Calculated band gap, density, formation energy and mean nearest-neighbour distance of crystals of four elements

Here we consider 11 crystals of four elements and report their band gap, density, formation energy and mean nearest-neighbour distance, which were calculated at the r2SCAN level with GPAW.

```json
[
  {"crystal": "Ge2BiSb3Te8", "structure": "Pm", "band gap (eV)": 0.000, "density (g/cm³)": 6.554, "formation energy (eV/atom)": 0.029, "mean nearest-neighbour distance (Å)": 2.8710},
  {"crystal": "In2CdGeBi4", "structure": "I-42m", "band gap (eV)": 0.000, "density (g/cm³)": 7.114, "formation energy (eV/atom)": 0.023, "mean nearest-neighbour distance (Å)": 2.8170},
  {"crystal": "YNbCoAu", "structure": "Amm2", "band gap (eV)": 0.000, "density (g/cm³)": 9.652, "formation energy (eV/atom)": -0.139, "mean nearest-neighbour distance (Å)": 2.6571},
  {"crystal": "YNbNi2Sn2", "structure": "R3m", "band gap (eV)": 0.503, "density (g/cm³)": 7.635, "formation energy (eV/atom)": -0.577, "mean nearest-neighbour distance (Å)": 2.5500},
  {"crystal": "ZnBeTeS", "structure": "R3m", "band gap (eV)": 1.378, "density (g/cm³)": 4.564, "formation energy (eV/atom)": -0.614, "mean nearest-neighbour distance (Å)": 2.3413},
  {"crystal": "CaLaAuSi3", "structure": "Amm2", "band gap (eV)": 0.000, "density (g/cm³)": 5.752, "formation energy (eV/atom)": -0.722, "mean nearest-neighbour distance (Å)": 2.6441},
  {"crystal": "V2SiS2N2", "structure": "P-6m2", "band gap (eV)": 0.000, "density (g/cm³)": 4.534, "formation energy (eV/atom)": -0.942, "mean nearest-neighbour distance (Å)": 2.0776},
  {"crystal": "Hf2Nb3C2N3", "structure": "Imm2", "band gap (eV)": 0.000, "density (g/cm³)": 10.264, "formation energy (eV/atom)": -1.216, "mean nearest-neighbour distance (Å)": 2.2232},
  {"crystal": "ZrRuPb2O6", "structure": "P4/mmm", "band gap (eV)": 0.000, "density (g/cm³)": 8.726, "formation energy (eV/atom)": -1.870, "mean nearest-neighbour distance (Å)": 2.1643},
  {"crystal": "ZrTiPb2O6", "structure": "I4mm", "band gap (eV)": 2.591, "density (g/cm³)": 7.931, "formation energy (eV/atom)": -2.615, "mean nearest-neighbour distance (Å)": 2.0398},
  {"crystal": "ScNbSi2O8", "structure": "I-4m2", "band gap (eV)": 3.385, "density (g/cm³)": 4.279, "formation energy (eV/atom)": -3.113, "mean nearest-neighbour distance (Å)": 1.7031}
]
```

At one end of the range stands Ge2BiSb3Te8, with a formation energy of 0.029 eV/atom, and at the other ScNbSi2O8, with -3.113 eV/atom. Crystals with a higher formation energy tend to have a larger mean nearest-neighbour distance as well. Not every pair follows this pattern. Although YNbNi2Sn2 has a higher formation energy than CaLaAuSi3, -0.577 eV/atom versus -0.722 eV/atom, its mean nearest-neighbour distance of 2.5500 Å is smaller than that of CaLaAuSi3, which is 2.6441 Å. If we separate the 3 crystals that contain oxygen from the rest, their mean formation energy is -2.533 eV/atom, against -0.520 eV/atom for the others. It should be kept in mind that such calculations say nothing about whether every one of these crystals can be synthesised. Some are known only on paper.